**Point defects in crystals that contain oxygen and their maximum atomic spin moment and maximum gap near the Fermi level**

The table below gives the maximum atomic spin moment and maximum gap near the Fermi level of 12 point defects in crystals that contain oxygen. All values come from WC calculations carried out in SIESTA. We take the crystal structures from relaxations carried out beforehand with PBEsol.

| crystal | crystal structure | defect | max. spin moment of an atom (μB) | max. gap near the Fermi level (eV) |
|---|---|---|---|---|
| LiTaO3 | Cmcm | Sn-doped, cell of 30 atoms | 0.59 | 2.8 |
| Fe2Se3O9 | P6_3/m | Fe vacancy, cell of 27 atoms | 3.85 | 0.5 |
| LiNbO3 | R-3 | Nb-on-Li antisite, cell of 40 atoms | 0.64 | 2.7 |
| LaFeBi2O6 | R3 | O vacancy (4-fold site), cell of 29 atoms | 3.80 | 0.5 |
| CdSeO3 | Pnma | 4.17% N | 0.68 | 2.2 |
| Si2N2O | Cmc2_1 | Cu interstitial, cell of 31 atoms | 0.36 | 2.1 |
| MgZnO2 | P4/mmm | F interstitial, cell of 33 atoms | 0.65 | 1.1 |
| MnCuO2 | P-1 | Ag-doped, cell of 32 atoms | 3.42 | 0.4 |
| Y2O3 | Ia-3 | Y vacancy (site 1 of 2), cell of 39 atoms | 0.37 | 4.1 |
| GeO2 | P3_221 | 16.7% Bi | 0.28 | 2.2 |
| HfTi3O8 | C222 | Ti vacancy (site 1 of 2), cell of 35 atoms | 0.86 | 2.1 |
| TaBO4 | I4_1/amd | W-doped, cell of 36 atoms | 0.67 | 2.4 |

For the maximum gap near the Fermi level, the Y vacancy in Y2O3 marks the upper end of the table at 4.1 eV, and Ag-doped MnCuO2 marks the lower end at 0.4 eV. Crystals with a larger maximum gap near the Fermi level mostly have a smaller maximum atomic spin moment. W-doped TaBO4 and the Cu interstitial in Si2N2O depart from the trend. With a maximum gap near the Fermi level of 2.4 eV, W-doped TaBO4 exceeds the Cu interstitial in Si2N2O (2.1 eV), yet the maximum atomic spin moment of W-doped TaBO4, 0.67 μB, is larger than that of the Cu interstitial in Si2N2O, 0.36 μB.